## Values of maximum zone-centre phonon frequency without LO shift and minimum direct gap obtained for crystals of four elements

The table below lists the maximum zone-centre phonon frequency without LO shift and minimum direct gap of 7 crystals of four elements, as calculated with HISS in the unnamed plane-wave code. No calculation was needed for the mean atomic mass, which was derived from the formula of each crystal.

| crystal | structure | max. phonon at Γ, no LO shift (cm⁻¹) | mean atomic mass (u) | minimum direct gap (eV) |
|---|---|---|---|---|
| HfMnIrGe | F-43m | 258 | 125 | 1.5 |
| AlGaIn2Te4 | I-42m | 329 | 105 | 0.4 |
| Ga2TeSeS | Cc | 373 | 76 | 3.2 |
| Y2TaN3O | Immm | 798 | 60 | 1.8 |
| Al2Ag2SeS3 | C2 | 449 | 56 | 3.5 |
| Sc2TaN3O | Immm | 869 | 47 | 1.7 |
| AlCu2BS4 | I-4 | 665 | 37 | 3.5 |

The table showed a tendency for the maximum zone-centre phonon frequency without LO shift to be lower in crystals where the mean atomic mass was higher. Compared with Al2Ag2SeS3, Y2TaN3O had a higher mean atomic mass, 60 u against 56 u, and yet a higher maximum zone-centre phonon frequency without LO shift, 798 cm⁻¹ against 449 cm⁻¹, contrary to the tendency. Of the crystals in the table, Sc2TaN3O had the highest maximum zone-centre phonon frequency without LO shift, at 869 cm⁻¹, and HfMnIrGe the lowest, at 258 cm⁻¹.